**Calculated lattice parameter a and density: crystals of space group R3 that contain oxygen**

In SevenNet, we ran SevenNet-0 calculations on 11 crystals of space group R3 that contain oxygen. The table holds the resulting lattice parameter a and density. You do not need a calculation for the mean atomic mass: it is determined by the formula alone.

```
crystal,mean atomic mass (u),a (Å),density (g/cm³)
CsKSnH6O6,26.18,7.1408,3.5
Ca2MgZn3O6,33.05,6.0269,3.9
ScGa2InO6,39.52,5.2803,5.8
LaAlO3,42.78,5.5895,5.6
TiCd2GeO6,44.13,5.2661,6.1
GaFeSb2O6,46.51,5.6110,5.9
Zn2CdO3,48.53,5.8989,5.8
Na3Ta2AgSb2O12,48.71,5.5428,6.7
CdCoSn2O6,50.48,5.4711,6.6
La2ScInO6,53.36,5.8539,6.2
La3ScO6,55.77,6.0217,5.7
```

If you compare the density and the lattice parameter a column, you will see that a higher density mostly goes with a smaller lattice parameter a. La2ScInO6 and ScGa2InO6 go against this tendency. The density is 6.2 g/cm³ for La2ScInO6 and 5.8 g/cm³ for ScGa2InO6, so it is higher for La2ScInO6, but the lattice parameter a of La2ScInO6 is larger: 5.8539 Å compared with 5.2803 Å. Of all crystals in the table, CsKSnH6O6 has the largest lattice parameter a (7.1408 Å), and TiCd2GeO6 has the smallest lattice parameter a (5.2661 Å).